Using Quantum ESPRESSO 7.5 with PBEsol, we computed the net spin moment per atom, degree of spin polarisation near the Fermi level and density for a set of 13 crystals that contain titanium, listed in the table that follows. The mean atomic mass in the table is not a calculated result but follows directly from each formula.

```
crystal                net moment per atom (μB)  degree of spin polarisation (%)  density (g/cm³)  mean atomic mass (u)
Ti4FeCuIr2 (R-3m)                          0.06                             29.6             10.3                 86.91
Hf2TiVN4 (Cmmm)                            0.11                              6.8             10.3                 63.98
TiTaN2O (Fmmm)                             0.18                             67.2              8.0                 54.57
Ba2TiReO6 (Fm-3m)                          0.04                             11.4              8.0                 60.47
TiFeSb (half-Heusler)                      0.32                             66.1              7.4                 75.16
Ti2MnCoSb2 (R3m)                           0.33                             73.6              7.3                 75.52
BaHfTi2O6 (I-42m)                          0.20                             71.0              7.2                 50.75
ZrTi2PbO6 (P4/mmm)                         0.12                             34.9              7.1                 49.02
TiNbO4 (R-3m)                              0.16                             92.1              5.9                 34.13
BaTi3O6 (P4/mmm)                           0.17                             62.1              5.4                 37.69
SrTi3O6 (R32)                              0.20                             84.8              4.9                 32.72
Ca2TiVO6 (P4/mmm)                          0.05                             32.2              4.2                 27.50
Li2TiNiS4 (P2/m)                           0.04                             24.3              3.4                 31.09
```

Sorting the table by degree of spin polarisation near the Fermi level shows that the net spin moment per atom mostly increases along with it, in the sense that a higher degree of spin polarisation near the Fermi level tends to go with a larger net spin moment per atom. An exception to this trend shows up with TiNbO4 and TiFeSb. Although TiNbO4 has the higher degree of spin polarisation near the Fermi level of the two (92.1 % against 66.1 %), its net spin moment per atom is smaller, at 0.16 μB against 0.32 μB. A nearly equal degree of spin polarisation near the Fermi level, 67.2 % for TiTaN2O and 66.1 % for TiFeSb, does not mean a similar net spin moment per atom: here it is 0.18 μB against 0.32 μB. Whether all of these crystals can be made is not something calculations of this kind can answer. Some exist only on paper.